The following table gives the minimum optical phonon frequency and maximum zone-centre phonon frequency without LO shift for 10 crystals that contain nitrogen. These values come from SevenNet-0+D3(BJ) calculations carried out in SevenNet.

| crystal | min. optical phonon at Γ (cm⁻¹) | max. phonon at Γ, no LO shift (cm⁻¹) |
|---|---|---|
| YScAlN3 (I4mm) | −225 | 724.60 |
| TiSnN2Cl2 (Pmm2) | −160 | 704.56 |
| Zn2NCl (P3m1) | 58 | 541.73 |
| YSc4GaN6 (Cm) | 87 | 701.61 |
| HfSiN2O (Cc) | 101 | 985.26 |
| Ga3AlN4 (P3m1) | 103 | 717.52 |
| Mg4Zr2SiSnN8 (P1) | 119 | 785.96 |
| Ti3InN (Pm-3m) | 154 | 337.77 |
| Ti2N2O (I4/mmm) | 158 | 651.35 |
| ScAlN2 (R-3m) | 200 | 763.04 |

The minimum optical phonon frequency and the maximum zone-centre phonon frequency without LO shift show no clear relation in this set. Values of the minimum optical phonon frequency lie between −225 cm⁻¹, for YScAlN3, and 200 cm⁻¹, for ScAlN2.

Negative entries in the table denote imaginary phonon frequencies, which indicate that the structure is not stable in this form.